### Effective electron mass and band gap across a set of crystals of space group I4/mcm

Each row of the table is one of 6 crystals of space group I4/mcm. The columns hold effective electron mass and band gap. These were obtained from calculations with LDA in SIESTA. PBEsol was used for an earlier relaxation of the crystal structures.

| crystal | electron mass (mₑ) | band gap (eV) |
|---|---|---|
| Rb3ZnCl5 | 0.39 | 4.136 |
| K3ZnCl5 | 0.42 | 4.099 |
| Na3ZnCl5 | 0.37 | 3.477 |
| ZnTl3Cl5 | 0.77 | 3.062 |
| MgHfO3 | 0.32 | 2.035 |
| Ba4NaBi3O | 0.42 | 0.313 |

Knowing the effective electron mass of a crystal in this table says little about its band gap. The series Na3ZnCl5 0.37 mₑ, K3ZnCl5 0.42 mₑ, Rb3ZnCl5 0.39 mₑ replaces one element by the next one down its group. The effective electron mass does not change in one direction along it. For ZnTl3Cl5, the effective electron mass is 0.77 mₑ. No other crystal in the table reaches this value. At the other end, MgHfO3 has the smallest effective electron mass, 0.32 mₑ.